Below are maximum gap near the Fermi level and change in volume per atom for 11 point defects in crystals that contain magnesium. These are calculated values, obtained with r2SCAN in VASP.

\begin{tabular}{lrrrr}
\hline
crystal & crystal structure & defect & max. gap near the Fermi level (eV) & change in volume (\%) \\
\hline
Mg2TiSiO6 & R3 & Bi-doped, cell of 40 atoms & 1.59 & 5.8 \\
Mg7ZnO8 & P2/m & F-doped, cell of 32 atoms & 4.06 & 3.3 \\
Mg2Ge & antifluorite & Sn-doped, cell of 24 atoms & 0.27 & 2.5 \\
MgSiAs2 & I-42d & Te-doped, cell of 32 atoms & 1.34 & 1.9 \\
Mg6ZnO7 & C2/m & Ga-doped, cell of 42 atoms & 3.80 & 1.6 \\
Mg3Zn3TeSe5 & P31m & 6.67\% Sb & 1.80 & 1.3 \\
LiMgP & half-Heusler & Si-doped, cell of 48 atoms & 1.57 & 1.0 \\
Mg3Zn4O7 & Cm & 14.3\% N & 1.62 & 0.7 \\
MgZnCd2Se4 & Amm2 & Al-doped, cell of 32 atoms & 1.49 & 0.5 \\
Mg2BeCd2Te5 & R3m & Sb-doped, cell of 30 atoms & 1.79 & -0.1 \\
MgZnSe2 & P3m1 & P-doped, cell of 36 atoms & 2.17 & -0.5 \\
\hline
\end{tabular}

The largest change in volume per atom is found for Bi-doped Mg2TiSiO6, with 5.8 %. The smallest is found for P-doped MgZnSe2, with -0.5 %. Knowing the maximum gap near the Fermi level of a crystal here says little about its change in volume per atom. Bi-doped Mg2TiSiO6 and Mg3Zn4O7 with 14.3% N are close in maximum gap near the Fermi level (1.59 eV, 1.62 eV) but not in change in volume per atom (5.8 %, 0.7 %). The 4 crystals that contain oxygen have a mean change in volume per atom of 2.9 %. The others have a mean of 0.9 %.